## Table of antimony-doped crystals with substitution energy and distance to the site's neighbours

For 9 antimony-doped crystals I calculated the substitution energy and distance to the site's neighbours with PBEsol, using VASP 6.6.1, and collected the results in the table below.

| crystal | crystal structure | defect | substitution energy (eV) | mean distance to neighbours (Å) |
|---|---|---|---|---|
| ZrHfSi2O8 | I-4m2 | Sb-doped, cell of 36 atoms | 7.3 | 1.942 |
| BaSrHfTiO6 | I-4 | Sb-doped, cell of 40 atoms | 6.1 | 1.984 |
| SiGe3O8 | Pmmm | Sb-doped, cell of 48 atoms | 3.3 | 1.981 |
| Pb4Se3S | R-3m | Sb-doped, cell of 32 atoms | 1.8 | 3.066 |
| CdTe | Imm2 | Sb-doped, +1% biaxial strain in the (110) plane, cell of 32 atoms | 1.5 | 2.745 |
| Cd3TeSeS | P3m1 | Sb-doped, cell of 24 atoms | 1.3 | 2.743 |
| Pb5Se4S | R-3m | Sb-doped, cell of 30 atoms | 1.2 | 2.912 |
| RuGe | P2_13 | Sb-doped, cell of 32 atoms | 1.0 | 2.842 |
| In5As2P3 | R3m | Sb-doped, cell of 30 atoms | 0.5 | 2.762 |

Looking down the columns, crystals with a higher substitution energy usually show a smaller distance to the site's neighbours. Compare Sb-doped Pb4Se3S with Sb-doped In5As2P3. Although Sb-doped Pb4Se3S has the higher substitution energy, 1.8 eV against 0.5 eV, its distance to the site's neighbours of 3.066 Å is larger than that of Sb-doped In5As2P3, 2.762 Å. Of all the entries, Sb-doped In5As2P3 has the lowest substitution energy (0.5 eV), while Sb-doped ZrHfSi2O8 has the highest (7.3 eV). If you take the 3 entries that contain oxygen, their substitution energy averages 5.6 eV. For the others the average is 1.2 eV.